# Data set: formation energy and Poisson's ratio of crystals that contain bismuth

The table below covers 18 crystals that contain bismuth and gives the formation energy and Poisson's ratio of each. PET-OMAD-S calculations in UPET supply every value.

```
crystal             formation energy (eV/atom)  Poisson's ratio
Nb2BiSbS4 (P-3m1)                        -0.92            0.367
ZnInBiTe (R3m)                           -0.11            0.306
InBiS2 (P2_1/m)                          -0.44            0.339
Y2GaSn2Bi (Amm2)                         -0.58            0.356
InPd2Bi (Pmn2_1)                         -0.41            0.376
GaAuBi2 (P4/mmm)                          0.08            0.445
GeBiTe2 (R-3m)                           -0.09            0.344
Ti2TaBi (P4/mmm)                         -0.11            0.343
K2Bi4S7 (C2/c)                           -0.60            0.322
Ag6BiPS6 (R3)                            -0.12            0.406
In2BiAs (I-42d)                          -0.06            0.311
CuAuSnBi (P3m1)                          -0.06            0.364
Al4Bi2SbAs (P-42m)                       -0.05            0.281
LaAuBiSb (Pmm2)                          -0.71            0.326
BaMg2BiAs (C2/m)                         -0.77            0.220
BaCa2BiN (P4/mmm)                        -0.94            0.183
InCuAu2Bi (P3m1)                         -0.01            0.446
B6Bi (R-3m)                               0.16            0.202
```

Across these crystals, the Poisson's ratio and the formation energy do not relate in any obvious pattern. At 0.16 eV/atom, the formation energy of B6Bi is the highest in the table. BaCa2BiN sits at the other end with -0.94 eV/atom. Nearly equal Poisson's ratios (0.367 for Nb2BiSbS4, 0.364 for CuAuSnBi) go with clearly different formation energies (-0.92 eV/atom and -0.06 eV/atom).